**Computed formation energy, density of states near the Fermi level and mean nearest-neighbour distance across crystals that contain iridium**

This table brings together the formation energy, density of states near the Fermi level and mean nearest-neighbour distance of 10 crystals that contain iridium. The numbers come from calculations with mBEEF in VASP 6.6.1. One column, the mean atomic mass, is simply worked out from the formula rather than calculated.

```
crystal    structure  mean atomic mass (u)  formation energy (eV/atom)  DOS within 0.2 eV of the Fermi level (states/eV per atom)  mean nearest-neighbour distance (Å)
HfTlIrRu       F-43m                   169                     -0.3320                                                      0.146                               2.7829
HfInIrRu       F-43m                   147                     -0.6815                                                      0.099                               2.7629
IrWO4           Cmmm                    73                     -1.4053                                                      0.235                               1.9646
LiAuIr2O6         R3                    68                     -0.6352                                                      0.581                               1.9679
IrRuO4          Cmmm                    60                     -1.0401                                                      0.441                               1.9453
LiAgIr2O6         R3                    60                     -0.7771                                                      0.586                               1.9742
LiCuIr2O6         R3                    55                     -0.9316                                                      0.531                               1.8944
Al5Ir           Pmmm                    55                     -0.3572                                                      0.354                               2.6486
VIrO4           Cmmm                    51                     -1.7002                                                      0.483                               1.9432
NaLiIr2O6         R3                    51                     -1.1336                                                      0.544                               1.9559
```

Crystals with a larger mean nearest-neighbour distance mostly have a higher formation energy as well, though the trend is not strict. Compare IrWO4 with LiCuIr2O6: the mean nearest-neighbour distance is larger for IrWO4 (1.9646 Å against 1.8944 Å), while the formation energy is lower (-1.4053 eV/atom against -0.9316 eV/atom).